The following effective electron mass and band gap of 6 crystals that contain tantalum were calculated with the unnamed code at the r2SCAN level.

| crystal | structure | electron mass (mₑ) | band gap (eV) |
|---|---|---|---|
| TaPb2BiO6 | Pmm2 | 0.57 | 1.752 |
| Ta2NbSbO10 | Pmm2 | 0.58 | 1.534 |
| Ta2O5 | Pbam | 0.74 | 3.558 |
| LaTaO4 | P-4m2 | 0.85 | 2.441 |
| TaSn2BiO6 | Amm2 | 1.00 | 2.713 |
| Sc2TaNbO8 | P2 | 2.08 | 4.185 |

Sc2TaNbO8 has the largest band gap in the table (4.185 eV), and Ta2NbSbO10 has the smallest band gap (1.534 eV). Where the effective electron mass is larger, the band gap is mostly larger too. Ta2NbSbO10 and TaPb2BiO6 go against this tendency: Ta2NbSbO10 has the larger effective electron mass (0.58 mₑ against 0.57 mₑ), yet its band gap is smaller (1.534 eV against 1.752 eV).